### Results for crystals with the rutile structure: lattice parameter a and density

The following table gives the lattice parameter a and density of 10 crystals with the rutile structure, as calculated in the chgnet package with CHGNet 0.3.0. No calculation was needed for the mean atomic mass, since it follows from the formula.

| crystal | a (Å) | density (g/cm³) | mean atomic mass (u) |
|---|---|---|---|
| MgH2 | 4.53 | 1.43 | 8.8 |
| SiO2 | 4.23 | 4.14 | 20.0 |
| NiF2 | 4.72 | 4.64 | 32.2 |
| PdF2 | 4.75 | 5.77 | 48.1 |
| MoO2 | 4.76 | 5.80 | 42.6 |
| GeO2 | 4.48 | 5.95 | 34.9 |
| SnO2 | 4.83 | 6.62 | 50.2 |
| PdO2 | 4.58 | 6.79 | 46.1 |
| PbO2 | 5.09 | 8.96 | 79.7 |
| IrO2 | 4.54 | 11.30 | 74.7 |

Of the crystals in the table, PbO2 has the largest lattice parameter a, at 5.09 Å, and SiO2 has the smallest, at 4.23 Å. In most cases, a larger lattice parameter a goes together with a higher mean atomic mass. One exception: MoO2 has a larger lattice parameter a than IrO2 (4.76 Å against 4.54 Å), while the mean atomic mass of MoO2 is lower (42.6 u against 74.7 u). Two crystals with nearly equal lattice parameter a are MgH2 (4.53 Å) and IrO2 (4.54 Å). Their mean atomic mass still differs clearly: 8.8 u for MgH2, 74.7 u for IrO2.